Listed here are the volume per atom and density of 8 crystals of space group Pm-3m, as obtained from LDA calculations run in the unnamed plane-wave code. The mean atomic mass in the table is not a result of the calculations. It follows directly from the formula.

```
crystal  volume per atom (Å³)  mean atomic mass (u)  density (g/cm³)
Mg                      25.89                    24             1.56
Hg                      24.25                   201            13.74
Sc                      23.04                    45             3.24
Hf                      22.52                   178            13.16
Mo                      16.74                    96             9.52
Pd                      16.38                   106            10.79
Mn                      11.09                    55             8.23
CaB6                     9.77                    15             2.55
```

As a rule, the mean atomic mass is higher where the density is higher, though the rule is not strict. Compare CaB6 with Mg. The density of CaB6 is higher (2.55 g/cm³ against 1.56 g/cm³), while its mean atomic mass is lower (15 u against 24 u), contrary to the tendency. Density equals mean atomic mass over volume per atom. The atoms of Mg are heavier than those of CaB6, yet each occupies more room (25.89 Å³ against 9.77 Å³), and this is why Mg ends up the less dense of the two. The density ranges from 1.56 g/cm³ for Mg to 13.74 g/cm³ for Hg.